The table lists change in volume per atom and distance to the site's neighbours for 12 mercury-doped crystals. All values were calculated at the r2SCAN+D3(BJ) level with the unnamed plane-wave code.

```
crystal      crystal structure                      defect  change in volume (%)  mean distance to neighbours (Å)
Ag2BiO3                     Pc  Hg-doped, cell of 24 atoms                  2.53                             2.03
ZnCdSi2As4                 I-4  Hg-doped, cell of 64 atoms                  0.70                             2.62
Al6SbAs5                  P3m1  Hg-doped, cell of 48 atoms                  0.65                             2.60
CdAg5Sn2                  Pmm2  Hg-doped, cell of 32 atoms                  0.30                             3.04
CdS                   wurtzite  Hg-doped, cell of 36 atoms                  0.14                             2.55
GaInCuAgSe4                I-4  Hg-doped, cell of 32 atoms                 -0.10                             2.65
GaS                   P6_3/mmc  Hg-doped, cell of 32 atoms                 -0.10                             2.53
AlGa5In2Se8               P3m1  Hg-doped, cell of 64 atoms                 -0.14                             2.62
InAs               zinc blende  Hg-doped, cell of 32 atoms                 -0.17                             2.62
Ga2In2As3P                 R3m  Hg-doped, cell of 32 atoms                 -0.37                             2.57
GaInP2                     R3m  Hg-doped, cell of 28 atoms                 -0.49                             2.50
InSe                  P6_3/mmc  Hg-doped, cell of 32 atoms                 -0.86                             2.70
```

Of all entries, Hg-doped Ag2BiO3 has the largest change in volume per atom, 2.53 %. Hg-doped InSe has the smallest one, -0.86 %. Knowing the change in volume per atom tells little about the distance to the site's neighbours here. The 6 crystals that contain indium have a mean change in volume per atom of -0.35 %. The others average 0.70 %.